Crystals that contain phosphorus: formation energy, density and volume per atom

This table covers 13 crystals that contain phosphorus. Its columns hold the formation energy, density and volume per atom, which we obtain from MACE-MPA-0 calculations in MACE. The mean atomic mass does not come from the calculations. It follows from the formula.

| crystal | structure | formation energy (eV/atom) | density (g/cm³) | mean atomic mass (u) | volume per atom (Å³) |
|---|---|---|---|---|---|
| Sr2BiSb2P | Imma | -0.555 | 5.49 | 109.79 | 33.20 |
| In8As5P3 | Pm | -0.237 | 5.05 | 86.63 | 28.48 |
| ZrPtSiP | P4/nmm | -0.726 | 8.81 | 86.34 | 16.27 |
| In5As2P3 | R3m | -0.232 | 4.87 | 81.69 | 27.84 |
| ZrRuP | P-62m | -1.118 | 8.04 | 74.42 | 15.37 |
| GaInAsP | Ima2 | -0.286 | 4.78 | 72.61 | 25.20 |
| Ga7InAs7P | Cm | -0.333 | 4.99 | 72.39 | 24.10 |
| Fe2PI | R-3m | 0.029 | 6.43 | 67.39 | 17.39 |
| Mn2PI | R-3m | -0.204 | 5.50 | 66.94 | 20.21 |
| AlIn2AsP2 | P3m1 | -0.321 | 4.29 | 65.58 | 25.37 |
| Zr2AuPO6 | P4/mmm | -1.669 | 6.15 | 50.64 | 13.67 |
| V2MnCoP2 | R3m | -0.461 | 5.81 | 46.28 | 13.23 |
| VCrP2 | Imm2 | -0.624 | 5.38 | 41.22 | 12.73 |

We find the largest volume per atom for Sr2BiSb2P, at 33.20 Å³, and the smallest volume per atom for VCrP2, at 12.73 Å³. Crystals with a larger volume per atom mostly have a higher mean atomic mass as well. The tendency fails for AlIn2AsP2 against ZrPtSiP: the volume per atom of AlIn2AsP2 is larger (25.37 Å³ versus 16.27 Å³), and still its mean atomic mass is lower (65.58 u versus 86.34 u). Likewise, Mn2PI has a larger volume per atom than ZrRuP (20.21 Å³ against 15.37 Å³), and still its mean atomic mass of 66.94 u is lower than the 74.42 u we compute for ZrRuP. The mean volume per atom comes to 26.20 Å³ for the 5 crystals that contain indium, against 17.76 Å³ for the rest.